The table lists maximum gap near the Fermi level and maximum atomic spin moment for 15 point defects in crystals that contain oxygen, calculated with PBE in VASP 6.6.1.

| crystal | crystal structure | defect | max. gap near the Fermi level (eV) | max. spin moment of an atom (μB) |
|---|---|---|---|---|
| MgZnO2 | Pmn2_1 | Mn-doped, cell of 32 atoms | 0.721 | 4.34 |
| TaNbO5 | P2/m | P-doped, cell of 28 atoms | 0.260 | 0.33 |
| AlInCdO4 | R3m | Cd vacancy, cell of 27 atoms | 1.135 | 0.34 |
| NaAlO2 | R-3m | H interstitial, cell of 53 atoms | 1.629 | 0.32 |
| La2O3 | P-3m1 | Ce-doped, cell of 30 atoms | 3.378 | 0.87 |
| LiTaO3 | R3c | Hg-doped, cell of 40 atoms | 2.664 | 0.40 |
| MgZnGe2O6 | Pmc2_1 | Mg vacancy, cell of 39 atoms | 1.990 | 0.28 |
| MgZn2O3 | Imm2 | Mn-doped, cell of 30 atoms | 0.641 | 4.32 |
| LaPO4 | I4_1/amd | Cl-doped, cell of 36 atoms | 2.097 | 0.28 |
| HfSi2SnO8 | I-4m2 | 25% In | 2.093 | 0.09 |
| Mg3Zn2O5 | C2/m | Cu-doped, cell of 30 atoms | 1.388 | 0.59 |
| Zr2N2O | P2_1/m | Zr vacancy (4-fold site), cell of 39 atoms | 1.011 | 0.47 |
| NbAlO4 | C2/m | N-doped, cell of 48 atoms | 2.120 | 0.49 |
| MgZn3O4 | P3m1 | Ag-doped, cell of 32 atoms | 0.765 | 0.29 |
| SiO2 | Pbcn | Si vacancy, cell of 23 atoms | 5.123 | 0.46 |

The Si vacancy in SiO2 has the largest maximum gap near the Fermi level in the table (5.123 eV), P-doped TaNbO5 the smallest (0.260 eV). No clear connection between maximum gap near the Fermi level and maximum atomic spin moment is apparent here.